This table gives the density, formation energy and mean nearest-neighbour distance of 10 crystals that contain tellurium. The figures were calculated, using MACE-MPA-0 within MACE. Bear in mind that the mean atomic mass is a property of the formula alone and not an output of the calculations.

```
crystal,structure,mean atomic mass (u),density (g/cm³),formation energy (eV/atom),mean nearest-neighbour distance (Å)
HgPb4Te5,C2/m,166.74,8.087,-0.3363,3.177
PbSb2Te4,I-4m2,137.30,6.510,-0.1256,3.053
GeTe,rock salt,100.11,6.130,-0.1038,3.004
Pb2TeS,Pm,143.51,7.167,-0.4418,2.905
InTe,Pnnm,121.21,5.938,-0.2887,2.875
Cd3Te2S,I4/mmm,104.08,6.401,-0.3437,2.804
Cd3TeSe2,Cmc2_1,103.80,5.330,-0.5804,2.727
NbVTe4,Cmmm,109.04,6.523,-0.2521,2.703
PdPt3TeS3,Pm,114.43,9.164,-0.3484,2.376
Zn4TeSe2O,P-42m,70.38,5.498,-0.7518,2.237
```

There is a tendency, rather than a strict rule, for a higher density to accompany a higher mean atomic mass. The trend does not hold for Cd3Te2S and InTe. Although the density of Cd3Te2S is higher (6.401 g/cm³ against 5.938 g/cm³), its mean atomic mass of 104.08 u is lower than the 121.21 u of InTe. Density is mean atomic mass divided by volume per atom. For InTe the volume per atom is 33.90 Å³, larger than the 27.00 Å³ of Cd3Te2S, and this is why InTe ends up less dense even with the heavier atoms. Of the crystals listed, PdPt3TeS3 has the highest density (9.164 g/cm³) and Cd3TeSe2 the lowest (5.330 g/cm³). If we separate out the 3 crystals that contain sulfur, their mean density comes to 7.577 g/cm³, compared with 6.288 g/cm³ for the rest.